**Summary of computed effective hole mass and band gap for crystals that contain aluminium**

The table lists the effective hole mass and band gap of 11 crystals that contain aluminium, calculated with TPSS in VASP. All crystal structures had been relaxed with PBEsol before these calculations. The mean atomic mass in the table was obtained from the chemical formula and was not a result of the calculations.

| crystal | structure | hole mass (mₑ) | band gap (eV) | mean atomic mass (u) |
|---|---|---|---|---|
| Y3AlIn2N6 | P31m | 2.01 | 0.733 | 51 |
| Sr2VAlO6 | Fm-3m | 1.06 | 1.317 | 35 |
| Al4GaIn5P10 | Pm | 0.27 | 1.331 | 53 |
| GaAlAs2 | Cm | 0.18 | 1.335 | 62 |
| GaAlP2 | P3m1 | 0.33 | 1.593 | 40 |
| Al3GaIn2P6 | P31m | 0.32 | 1.622 | 47 |
| Al3Ga2InP6 | P31m | 0.32 | 1.642 | 43 |
| YAl2GaN4 | P-42m | 1.52 | 1.842 | 34 |
| Sc2AlBiO6 | P-6m2 | 0.90 | 1.878 | 42 |
| Sc2AlInO6 | P-6m2 | 1.29 | 2.641 | 33 |
| ScAl2InO6 | R3 | 1.97 | 3.620 | 31 |

In most cases, a higher mean atomic mass was accompanied by a smaller band gap. An exception was Al3GaIn2P6, whose mean atomic mass of 47 u exceeded the 35 u of Sr2VAlO6, while its band gap of 1.622 eV was larger than the 1.317 eV of Sr2VAlO6. Grouping the crystals showed that the 3 that contain scandium had an average band gap of 2.713 eV, while the remaining ones had an average of 1.427 eV.